The table below gives calculated values of the density, mean nearest-neighbour distance and formation energy for 14 crystals that contain silicon. All calculations used PET-OMAD-S as implemented in UPET.

| crystal | density (g/cm³) | mean nearest-neighbour distance (Å) | formation energy (eV/atom) |
|---|---|---|---|
| Si5GeC4 (P3m1) | 3.50 | 1.9364 | -0.03 |
| Si4Ge3C (Pm) | 3.93 | 2.1898 | 0.24 |
| Si3SnC4 (P3m1) | 4.46 | 1.9108 | 0.11 |
| Si3SnC4 (Cm) | 4.49 | 1.8024 | 0.72 |
| SiGe3 (Cm) | 4.65 | 2.4097 | 0.01 |
| Si6Ge2PbC5 (R3m) | 4.90 | 2.0344 | 0.37 |
| SiGe2C2 (Cm) | 4.92 | 1.9139 | 0.71 |
| ZnSiSb2 (R3m) | 5.13 | 2.5764 | 0.11 |
| Si2Sn3C3 (Amm2) | 5.29 | 1.9831 | 0.81 |
| Cu2HgSiS4 (I-42m) | 5.36 | 2.2325 | -0.45 |
| SiSn3 (I-42d) | 6.64 | 2.8262 | 0.12 |
| ZrTaMo2Si8 (C222) | 6.71 | 2.5470 | -0.54 |
| TaNbSi2Ge2 (Cm) | 8.66 | 2.6806 | -0.41 |
| HfSi (NiAs type) | 8.86 | 2.6966 | -0.49 |

With few exceptions, the mean nearest-neighbour distance is larger where the density is higher. One departure from this trend involves SiGe2C2 and Si4Ge3C: although the density of SiGe2C2 is higher (4.92 g/cm³ versus 3.93 g/cm³), its mean nearest-neighbour distance, 1.9139 Å, is smaller than that of Si4Ge3C, 2.1898 Å.